### Minimum direct gap and surface energy computed for a set of films that contain tellurium

This table gives computed minimum direct gap and surface energy for 8 films that contain tellurium. The calculations used PBEsol as implemented in FLEUR.

<table>
<tr><th>crystal</th><th>crystal structure</th><th>film</th><th>minimum direct gap (eV)</th><th>surface energy (J/m²)</th></tr>
<tr><td>Sn2TeSe(11-20)</td><td>R-3m</td><td>4.3 Å</td><td>1.15</td><td>0.25</td></tr>
<tr><td>Pb5TeSe4(100)</td><td>C2/m</td><td>12.6 Å</td><td>0.66</td><td>0.45</td></tr>
<tr><td>LiSbTe2(10-10)</td><td>P-3m1</td><td>14.8 Å</td><td>0.98</td><td>0.33</td></tr>
<tr><td>PbTe(001)</td><td>rock salt</td><td>16.1 Å</td><td>0.77</td><td>0.25</td></tr>
<tr><td>Pb2TeS(11-20)</td><td>R-3m</td><td>4.4 Å</td><td>1.58</td><td>0.25</td></tr>
<tr><td>Ge2Sb2Te5(110)</td><td>P-1</td><td>10.1 Å</td><td>0.33</td><td>0.23</td></tr>
<tr><td>Sn2TeS(11-20)</td><td>R-3m</td><td>8.5 Å</td><td>0.71</td><td>0.28</td></tr>
<tr><td>BaTe(110)</td><td>rock salt</td><td>12.3 Å</td><td>1.17</td><td>0.57</td></tr>
</table>

At 1.58 eV, Pb2TeS(11-20) shows the largest minimum direct gap of the set. Ge2Sb2Te5(110) shows the smallest, with 0.33 eV. The table gives no clear link between the surface energy and the minimum direct gap.